# Computed work function and density of states near the Fermi level of films that contain aluminium

We calculated work function and density of states near the Fermi level for 10 films that contain aluminium. The method was RPBE. The program was VASP. The results are listed below. Geometries were taken from a PBE relaxation done beforehand.

```json
[
  {"crystal": "Ti2AlAs(100)", "crystal structure": "Imm2", "film": "6.9 Å", "work function (eV)": 3.23, "DOS within 0.2 eV of the Fermi level (states/eV per atom)": 0.97},
  {"crystal": "Sc2Al5(11-20)", "crystal structure": "–", "film": "10 Å, Sc at the surface", "work function (eV)": 3.28, "DOS within 0.2 eV of the Fermi level (states/eV per atom)": 0.93},
  {"crystal": "NaAlGe(100)", "crystal structure": "P4/nmm", "film": "6.3 Å", "work function (eV)": 3.59, "DOS within 0.2 eV of the Fermi level (states/eV per atom)": 0.31},
  {"crystal": "Li6AlGa2In(11-20)", "crystal structure": "–", "film": "9 Å, Al at the surface", "work function (eV)": 3.65, "DOS within 0.2 eV of the Fermi level (states/eV per atom)": 0.29},
  {"crystal": "TiAl2(100)", "crystal structure": "Cmmm", "film": "9.8 Å", "work function (eV)": 4.10, "DOS within 0.2 eV of the Fermi level (states/eV per atom)": 0.67},
  {"crystal": "Ti2AlGa(110)", "crystal structure": "Pmmm", "film": "6.9 Å", "work function (eV)": 4.17, "DOS within 0.2 eV of the Fermi level (states/eV per atom)": 1.16},
  {"crystal": "Al6Cu2Ru(10-10)", "crystal structure": "P-3m1", "film": "14.1 Å", "work function (eV)": 4.34, "DOS within 0.2 eV of the Fermi level (states/eV per atom)": 0.46},
  {"crystal": "MnAlAu2(110)", "crystal structure": "Heusler", "film": "9.0 Å", "work function (eV)": 4.46, "DOS within 0.2 eV of the Fermi level (states/eV per atom)": 0.46},
  {"crystal": "Al5W2(11-20)", "crystal structure": "–", "film": "10 Å, W at the surface", "work function (eV)": 4.46, "DOS within 0.2 eV of the Fermi level (states/eV per atom)": 0.60},
  {"crystal": "AlRu(110)", "crystal structure": "CsCl type", "film": "10.6 Å", "work function (eV)": 4.60, "DOS within 0.2 eV of the Fermi level (states/eV per atom)": 0.99}
]
```

The work function ranges from 3.23 eV for Ti2AlAs(100) to 4.60 eV for AlRu(110). Knowing the density of states near the Fermi level of a crystal here says little about its work function.